Here are 7 crystals of space group Cm, and for each one we've got the volume per atom and effective hole mass, computed with r2SCAN using VASP 6.6.1.

```
crystal      volume per atom (Å³)  hole mass (mₑ)
Al4Ga3InN8                 11.385             0.8
ScAl2Ga3N6                 11.566             1.5
Ta4Nb2O15                  12.897             2.0
ZnCd9Hg2S12                25.028             0.4
AlIn4AsP4                  25.054             0.2
Ge3SnTe4                   29.232             0.2
Cd4Te3S                    32.616             0.3
```

Crystals with a larger effective hole mass mostly have a smaller volume per atom. Ta4Nb2O15 and Al4Ga3InN8 don't follow the trend. The effective hole mass of Ta4Nb2O15 is 2.0 mₑ, that of Al4Ga3InN8 0.8 mₑ, yet Ta4Nb2O15 has the larger volume per atom: 12.897 Å³ against 11.385 Å³.